## Results for films with (001) faces: electron affinity and band gap

The table lists electron affinity and band gap for 10 films with (001) faces. We compute all values with r2SCAN in VASP.

| crystal | crystal structure | film | electron affinity (eV) | band gap (eV) |
|---|---|---|---|---|
| Ta2ZnO6(001) | P4_2/mnm | 4.6 Å | 7.0 | 1.2 |
| MgC2(001) | I4/mmm | 16.9 Å | 4.6 | 2.3 |
| HfSnO4(001) | P2_1/c | 8.0 Å | 3.9 | 3.0 |
| SrS(001) | rock salt | 9.0 Å | 1.7 | 3.0 |
| HfTiO4(001) | C2/m | 19.6 Å | 3.4 | 3.6 |
| KTcO4(001) | I4_1/a | 9.4 Å | 4.1 | 3.8 |
| BaGeO3(001) | P2_12_12_1 | 19.3 Å | 1.4 | 4.0 |
| LaNbO4(001) | I4_1/a | 11.7 Å | 2.8 | 4.4 |
| CsReO4(001) | I4_1/amd | 14.7 Å | 3.2 | 4.5 |
| CsI(001) | rock salt | 7.8 Å | 1.1 | 4.6 |

Ta2ZnO6(001) has the largest electron affinity in the table, at 7.0 eV, and CsI(001) the smallest, at 1.1 eV. The electron affinity and the band gap tend to move in opposite directions: a larger electron affinity usually comes with a smaller band gap. KTcO4(001) and SrS(001) do not fit the tendency. With the larger electron affinity (4.1 eV against 1.7 eV), KTcO4(001) still has the larger band gap (3.8 eV against 3.0 eV).